Calculated formation energy and maximum atomic spin moment for crystals that contain indium

Table lists 11 crystals that contain indium with formation energy and maximum atomic spin moment, calculated with PBE in Quantum ESPRESSO 7.5.

| crystal | formation energy (eV/atom) | max. spin moment of an atom (μB) |
|---|---|---|
| InNi3 (Cu3Au type) | -0.0394 | 0.266 |
| AlGa2InCu2O8 (Pm) | -1.4920 | 0.595 |
| AlInCo4Ru2 (R-3m) | 0.0674 | 1.622 |
| CrInH2O4 (Pm) | -1.4709 | 2.415 |
| Na2CrInO4 (C2/m) | -1.7236 | 2.491 |
| MnAlInCo (Imma) | 0.0461 | 2.628 |
| Mn2AlIn3Co2 (Fmmm) | 0.1658 | 3.160 |
| InFe3O6 (R3) | -1.3153 | 3.603 |
| InFeH2O4 (Pm) | -1.2316 | 3.758 |
| Mn2InCuTe4 (I-42m) | -0.2076 | 4.083 |
| NaMn2InTe4 (I-42m) | -0.3606 | 4.137 |

The largest maximum atomic spin moment belongs to NaMn2InTe4 (4.137 μB) and the smallest to InNi3 (0.266 μB). Checked formation energy against maximum atomic spin moment: no clear connection in these data.